### Crystals of three elements: calculated net spin moment per atom, formation energy and volume per atom

Table 1 lists the net spin moment per atom, formation energy and volume per atom of 10 crystals of three elements. I calculated all values with PBE+U in VASP 6.6.1.

\begin{tabular}{lrrrr}
\hline
crystal & structure & net moment per atom (μB) & formation energy (eV/atom) & volume per atom (Å³) \\
\hline
Ca6Mn5O15 & R32 & 0.04 & -2.56 & 12.5 \\
Mn2SnO5 & Cmcm & 0.00 & -1.95 & 12.9 \\
K2CrF5 & C2/m & 0.00 & -3.13 & 15.9 \\
Mn5NiO8 & P1 & 0.64 & -1.89 & 11.4 \\
EuZn10Rh2 & Cmcm & 0.56 & -0.27 & 16.4 \\
MnSb2O4 & P4\_2/mbc & 0.00 & -1.85 & 17.3 \\
Eu3Al7Pt2 & R-3m & 1.80 & -0.58 & 20.9 \\
Eu2MnZn4 & P4/nmm & 1.56 & -0.10 & 21.9 \\
Na2MnO2 & C2/c & 0.00 & -1.70 & 14.1 \\
Lu3NiO6 & Cmc2\_1 & 0.30 & -3.28 & 12.5 \\
\hline
\end{tabular}

The formation energy ranges from -3.28 eV/atom for Lu3NiO6 to -0.10 eV/atom for Eu2MnZn4. As a rule, though not without exception, a crystal with a higher formation energy also has a larger volume per atom here. An exception is Mn5NiO8: its formation energy of -1.89 eV/atom is higher than that of K2CrF5 (-3.13 eV/atom), but its volume per atom is smaller, 11.4 Å³ compared with 15.9 Å³. The mean formation energy is -0.32 eV/atom among the 3 crystals that contain europium and -2.34 eV/atom among those that do not.